For 8 crystals of four elements we have calculated the mean nearest-neighbour distance, density and effective hole mass with OFR2, and the runs were done in VASP 6.6.1. The results are tabulated below. No calculation was needed for the mean atomic mass, which is fixed by the formula.

| crystal | structure | mean atomic mass (u) | mean nearest-neighbour distance (Å) | density (g/cm³) | hole mass (mₑ) |
|---|---|---|---|---|---|
| Mg2Zn2CdSe5 | I-4m2 | 68.7 | 2.50 | 4.60 | 0.41 |
| Ga3BP2N2 | P-4m2 | 38.7 | 1.99 | 4.80 | 0.24 |
| Zn2SiSnO6 | R3 | 37.4 | 1.87 | 6.29 | 2.37 |
| Y2TaNbO8 | P2 | 48.3 | 1.97 | 6.64 | 1.80 |
| MgPb2SeS2 | P-3m1 | 97.0 | 2.83 | 6.78 | 0.25 |
| AlGaAg2O4 | P-6m2 | 47.1 | 1.99 | 6.83 | 1.21 |
| Nb4Co4Si3Ge | P-43m | 63.7 | 2.42 | 7.24 | 0.57 |
| HfZn2SiO6 | R3 | 43.3 | 1.86 | 7.25 | 2.87 |

Of the crystals listed, HfZn2SiO6 has the largest effective hole mass, at 2.87 mₑ, whilst Ga3BP2N2 has the smallest, at 0.24 mₑ. Effective hole mass and mean nearest-neighbour distance broadly run against each other here: a larger effective hole mass usually comes with a smaller mean nearest-neighbour distance. It does not hold for Mg2Zn2CdSe5 against Ga3BP2N2: effective hole mass 0.41 mₑ against 0.24 mₑ, but mean nearest-neighbour distance 2.50 Å against 1.99 Å, so the mean nearest-neighbour distance of Mg2Zn2CdSe5 is larger. Taking only the 4 crystals that contain oxygen gives a mean effective hole mass of 2.06 mₑ. The rest of the table gives 0.37 mₑ.